Using VASP with LAK, we computed maximum atomic spin moment and maximum gap near the Fermi level for 12 point defects in crystals that contain aluminium. The values follow. Structures were relaxed beforehand with PBEsol.

| crystal | crystal structure | defect | max. spin moment of an atom (μB) | max. gap near the Fermi level (eV) |
|---|---|---|---|---|
| AlSb | zinc blende | Sb vacancy, cell of 31 atoms | 0.057 | 0.569 |
| Al3SbAs2 | I-4m2 | Ge-doped, cell of 30 atoms | 0.137 | 1.112 |
| TaAlPb2O6 | Pmm2 | O vacancy (site 2 of 5), cell of 39 atoms | 0.000 | 1.654 |
| AlGaInN3 | Imm2 | Cd-doped, cell of 30 atoms | 0.199 | 1.682 |
| Al2GaInO6 | R3 | 16.7% N | 0.576 | 1.902 |
| Al3InO6 | R3 | Pb-doped, cell of 40 atoms | 0.217 | 1.956 |
| AlB5N6 | R3 | Si-doped, cell of 48 atoms | 0.258 | 2.658 |
| AlGaO3 | R3c | 25% Ge | 0.376 | 3.076 |
| CsAlO2 | I4_1/amd | Hg-doped, −1% biaxial strain in the (001) plane, cell of 32 atoms | 0.144 | 3.424 |
| Ba2TaAlO6 | Fm-3m | Ta vacancy, cell of 39 atoms | 0.475 | 4.115 |
| Li2AlGaO4 | C222_1 | 25% Ti | 0.771 | 4.503 |
| ScAl3O6 | R3 | Al vacancy (site 2 of 3), cell of 39 atoms | 0.401 | 5.306 |

Where the maximum gap near the Fermi level is larger, the maximum atomic spin moment is usually larger too. This does not hold for Hg-doped CsAlO2 and Al2GaInO6 with 16.7% N. Although Hg-doped CsAlO2 has the larger maximum gap near the Fermi level (3.424 eV against 1.902 eV), its maximum atomic spin moment of 0.144 μB is smaller than the 0.576 μB of Al2GaInO6 with 16.7% N. Crystals that contain gallium (4 in all) average 0.480 μB in maximum atomic spin moment, against 0.211 μB for the remaining ones.